Results for crystals that contain arsenic: formation energy and density of states near the Fermi level

This report covers 16 crystals that contain arsenic. For each of them I calculated the formation energy and density of states near the Fermi level with PBE in VASP, and the table gives the values.

| crystal | structure | formation energy (eV/atom) | DOS within 0.2 eV of the Fermi level (states/eV per atom) |
|---|---|---|---|
| SrPd2As2 | P4/mmm | −0.747 | 0.41 |
| Au2As2TeSe2S3 | Cm | 0.038 | 0.38 |
| Y2AsTe2S | P-3m1 | −0.930 | 0.81 |
| Al2In3BiAs4 | R3m | −0.198 | 0.10 |
| PdPtAsI | P3m1 | −0.083 | 0.61 |
| CoAsO3 | P4mm | −0.700 | 0.46 |
| ZnPt5As | P4/mmm | −0.304 | 0.46 |
| YGaIn2As4 | Pmm2 | −0.310 | 0.50 |
| Zn4As2S | P4/mmm | 0.011 | 0.31 |
| CaAg4As2 | R-3m | −0.299 | 0.11 |
| Ba2AuPtAs2 | P-6m2 | −0.948 | 0.35 |
| KCr2As2 | I4/mmm | −0.248 | 0.43 |
| Hf2AsC | R-3m | −0.951 | 0.36 |
| AlGa3As2N2 | Cm | −0.186 | 0.15 |
| Mn3FeAs4 | Pm | −0.257 | 0.64 |
| Al2Ga2AsN3 | R3m | −0.542 | 0.16 |

I see no clear relation between density of states near the Fermi level and formation energy in this table. For the 3 entries that contain aluminium, I get a mean density of states near the Fermi level of 0.14 states/eV per atom. The other crystals give a mean of 0.45 states/eV per atom.